Calculations with EAM in LAMMPS supply the volume per atom and density of the 12 crystals of space group P3m1 shown below. The mean atomic mass given in the table is determined by the composition alone and does not derive from the calculations.

| crystal | mean atomic mass (u) | volume per atom (Å³) | density (g/cm³) |
|---|---|---|---|
| CoNi2Cu3 | 61 | 11.4 | 8.92 |
| Co2NiCu2 | 61 | 11.4 | 8.83 |
| FeNi4Pt | 81 | 11.6 | 11.60 |
| AlNi | 43 | 12.5 | 5.67 |
| Co2NiAg | 71 | 12.8 | 9.25 |
| TaCo2Cu | 91 | 12.9 | 11.66 |
| TaCoW | 141 | 15.3 | 15.36 |
| Al6CoPt3 | 81 | 15.9 | 8.39 |
| TaWMo | 154 | 16.4 | 15.51 |
| TaAl2W | 105 | 17.5 | 9.92 |
| TiTa | 114 | 17.8 | 10.70 |
| Ti3Ta2 | 101 | 17.8 | 9.45 |

The volume per atom generally increases with the mean atomic mass. Where the mean atomic mass is higher, the volume per atom is for the most part larger too. The tendency does not hold for TaCoW and Ti3Ta2. With a mean atomic mass of 141 u, TaCoW lies above Ti3Ta2 at 101 u, yet the volume per atom of TaCoW is smaller, with 15.3 Å³ against 17.8 Å³. The 5 crystals that contain nickel have a mean volume per atom of 11.9 Å³, while the remaining crystals have a mean of 16.2 Å³.